## Table of volume per atom and density of states at the Fermi level: crystals of space group I4mm

Logged here are 10 crystals of space group I4mm with their volume per atom and density of states at the Fermi level, computed at the PBE level using the unnamed plane-wave code. No calculation was needed for the mean atomic mass, which is fixed by the formula.

| crystal | mean atomic mass (u) | volume per atom (Å³) | DOS at the Fermi level (states/eV per atom) |
|---|---|---|---|
| SrCaRuO4 | 41.8 | 13.287 | 0.5 |
| BaCaRuO4 | 48.9 | 14.082 | 0.5 |
| VSiGe | 50.6 | 13.835 | 0.4 |
| Fe2Co2Ni | 57.6 | 11.257 | 0.8 |
| MoSiGe | 65.6 | 14.464 | 0.1 |
| MgCdSn2PbS5 | 74.2 | 23.539 | 0.0 |
| ZnCdSn2PbS5 | 78.3 | 23.436 | 0.0 |
| CdHgSn2PbS5 | 91.8 | 24.140 | 0.2 |
| TaSiGe | 93.9 | 15.611 | 0.3 |
| WSiGe | 94.9 | 14.542 | 0.1 |

The 3 crystals that contain cadmium have a mean density of states at the Fermi level of 0.1 states/eV per atom, against 0.4 states/eV per atom for the others. By and large, the density of states at the Fermi level falls as the volume per atom rises. Crystals whose volume per atom is larger tend to have a density of states at the Fermi level that is lower. It does not hold for CdHgSn2PbS5 against ZnCdSn2PbS5: volume per atom 24.140 Å³ against 23.436 Å³, but density of states at the Fermi level 0.2 states/eV per atom against 0.0 states/eV per atom, so the density of states at the Fermi level of CdHgSn2PbS5 is higher.